On the band gaps of crystals that contain chlorine

For 18 crystals that contain chlorine, the table gives the band gaps as calculated with PBE in CP2K 2026.2. All structures used here had first been relaxed with LDA. Unlike the other columns, the mean atomic mass is taken from the formula, not from the calculations.

```
crystal      structure  band gap (eV)  mean atomic mass (u)
BiClO           P4/nmm          2.624                    87
Tl2TeCl6         Fm-3m          2.245                    83
BaBiClO2          Cmcm          3.377                    83
Os2P2NCl            Pc          0.182                    82
Cs2TiIBrCl4       I4mm          1.155                    74
YBiCl2O2          P4mm          3.003                    67
YBiCl2O2          Pmm2          3.619                    67
KTlTeCl6          R-3m          2.241                    65
KTlTeCl6         F-43m          2.241                    65
PdCl2           rutile          0.000                    59
K2WCl6           Fm-3m          0.000                    53
K2TaCl6          Fm-3m          0.000                    52
CaMoS2Cl         I-4m2          0.000                    47
YClO            P4/nmm          4.992                    47
K2TeCl6          Fm-3m          2.241                    46
NiCl2           rutile          0.366                    43
CrCl2             Pnn2          0.346                    41
Li5Br2Cl3         R-3m          5.441                    30
```

For BaBiClO2 and Os2P2NCl, the mean atomic mass is almost the same (83 u and 82 u), while the band gap is 3.377 eV for the first and 0.182 eV for the second. In this table, the mean atomic mass and the band gap are not related in any clear way. Averaged over the 3 crystals that contain yttrium, the band gap is 3.871 eV. Over the remaining crystals it is 1.497 eV.

With PBE, calculated band gaps tend to fall below the measured values.